Calculated minimum direct gaps of crystals of space group C2/c

Below are 18 crystals of space group C2/c with their minimum direct gaps, as calculated in GPAW 26.7.0 with PBEsol. The mean atomic mass is simply derived from the formula, so it does not depend on the calculations.

| crystal | minimum direct gap (eV) | mean atomic mass (u) |
|---|---|---|
| SbSe2 | 0.2 | 93.23 |
| CaPb2O5 | 0.5 | 66.81 |
| SbS2 | 0.6 | 61.96 |
| MnCrCdO4 | 0.6 | 40.48 |
| Cd2P3I | 1.5 | 74.11 |
| Hg2P3Cl | 1.6 | 88.26 |
| CaSn2O5 | 1.6 | 44.69 |
| CeSnO4 | 1.9 | 53.80 |
| Sr2ScBiO6 | 2.1 | 52.52 |
| Pb2TeO5 | 2.2 | 77.75 |
| YWN3 | 2.5 | 62.95 |
| BiSbO4 | 2.6 | 65.79 |
| CaGe2O5 | 2.7 | 33.17 |
| ZnAg2C4S4N4 | 3.0 | 34.23 |
| SrSe2C2N2 | 3.3 | 42.51 |
| Al2O3 | 4.5 | 20.39 |
| Al2Si2O7 | 5.1 | 20.19 |
| CaSi2O5 | 5.2 | 22.03 |

There is a rough trend that the minimum direct gap is smaller where the mean atomic mass is higher. The trend breaks for BiSbO4 and MnCrCdO4. BiSbO4 has a mean atomic mass of 65.79 u and MnCrCdO4 one of 40.48 u, yet the minimum direct gap is 2.6 eV for BiSbO4 and 0.6 eV for MnCrCdO4, so larger for BiSbO4. We see this again for Pb2TeO5 compared with SbS2: the mean atomic mass is 77.75 u for Pb2TeO5 and 61.96 u for SbS2, so Pb2TeO5 has the higher mean atomic mass, but the minimum direct gap of Pb2TeO5 is larger at 2.2 eV versus 0.6 eV.